The following table holds calculated values. It gives the minimum direct gaps for 6 crystals of space group R3. The calculations used HSE06 in VASP 6.6.1. The structures used here were not relaxed with the same method. Their relaxation had been done with PBEsol. Unlike the other columns, the mean atomic mass does not come from the calculations. It is read off the formula.

<table>
<tr><th>crystal</th><th>minimum direct gap (eV)</th><th>mean atomic mass (u)</th></tr>
<tr><td>Li2HfMoO6</td><td>4.59</td><td>38.43</td></tr>
<tr><td>Li2ZrMoO6</td><td>4.59</td><td>29.70</td></tr>
<tr><td>Li2TiMoO6</td><td>4.60</td><td>25.37</td></tr>
<tr><td>Al3BiO6</td><td>4.02</td><td>38.59</td></tr>
<tr><td>YAl3O6</td><td>6.84</td><td>26.58</td></tr>
<tr><td>AlIn3O6</td><td>3.47</td><td>46.74</td></tr>
</table>

As a rule, a higher mean atomic mass goes with a smaller minimum direct gap in this table. Compare YAl3O6 with Li2TiMoO6. The mean atomic mass is higher for YAl3O6 (26.58 u against 25.37 u). The minimum direct gap is larger for YAl3O6 (6.84 eV against 4.60 eV). This runs against the tendency. Among these crystals, the minimum direct gap is largest for YAl3O6 (6.84 eV). It is smallest for AlIn3O6 (3.47 eV).

These results say nothing about whether each crystal can be made. Some are known only from calculations.